## Reading a table of films with (100) faces: work function and density of states near the Fermi level

Consider the following 12 films with (100) faces. Their work function and density of states near the Fermi level were calculated using GPAW at the LDA level, and the results are given in the table. It should be borne in mind that the atomic positions and cell shapes come from a prior relaxation with PBEsol.

| crystal | crystal structure | film | work function (eV) | DOS within 0.2 eV of the Fermi level (states/eV per atom) |
|---|---|---|---|---|
| LiZr(100) | P4/nmm | 4.5 Å | 3.46 | 1.09 |
| TiPt(100) | Pmma | 13.7 Å | 4.38 | 1.02 |
| ZrGe(100) | Pnma | 3.5 Å | 3.46 | 0.82 |
| Ti2SiGe(100) | C2/m | 6.5 Å | 3.89 | 0.68 |
| HfTiSi2(100) | – | 7 Å, Ti at the surface | 4.05 | 0.60 |
| Li4Mg(100) | C2/m | 20.5 Å | 2.88 | 0.51 |
| TiPdSi2(100) | Pmn2_1 | 7.8 Å | 4.67 | 0.48 |
| Ta2AsP(100) | Imm2 | 10.1 Å | 4.91 | 0.46 |
| V3B4(100) | Immm | 7.4 Å | 4.85 | 0.45 |
| TiWO4(100) | I-4m2 | 5.9 Å | 4.62 | 0.40 |
| Al2Cu(100) | I4/mcm | 12.0 Å | 4.54 | 0.38 |
| InAu2Sb(100) | Pmmn | 6.6 Å | 4.70 | 0.37 |

The density of states near the Fermi level is highest for LiZr(100) (1.09 states/eV per atom) and lowest for InAu2Sb(100) (0.37 states/eV per atom). As a general tendency, where the work function is larger, the density of states near the Fermi level is lower. Compare TiPt(100) with Li4Mg(100). The work function of TiPt(100) is larger (4.38 eV against 2.88 eV), while its density of states near the Fermi level is higher (1.02 states/eV per atom against 0.51 states/eV per atom).